Computed values of minimum direct gap and minimum optical phonon frequency for crystals that contain cadmium

For 7 crystals that contain cadmium, the minimum direct gap and minimum optical phonon frequency were calculated with PBEsol, using GPAW 26.7.0, and the results are collected in the following table.

| crystal | structure | minimum direct gap (eV) | min. optical phonon at Γ (cm⁻¹) |
|---|---|---|---|
| K4CdAs2 | R-3m | 0.8 | 37.2 |
| Cd2HgS3 | I-4m2 | 0.5 | 33.0 |
| Cd4Te2SeS | Cm | 0.4 | 30.6 |
| BeCd2HgSe4 | Pmm2 | 0.4 | 25.7 |
| BeCd2HgTe4 | Pmm2 | 0.6 | 25.1 |
| CdPbTe2 | P-4m2 | 1.1 | 22.0 |
| BaMgCdTeO6 | F-43m | 0.2 | -268.7 |

For the crystals listed here, the minimum direct gap cannot be predicted from the minimum optical phonon frequency in any clear way. The largest minimum direct gap in the table is found for CdPbTe2, at 1.1 eV, and the smallest minimum direct gap for BaMgCdTeO6, at 0.2 eV.

In the table, imaginary phonon frequencies are written as negative numbers. A negative entry therefore indicates that the structure is not stable in this form. Whether all of these crystals can actually be made is not shown by calculations of this kind, and some exist only on paper.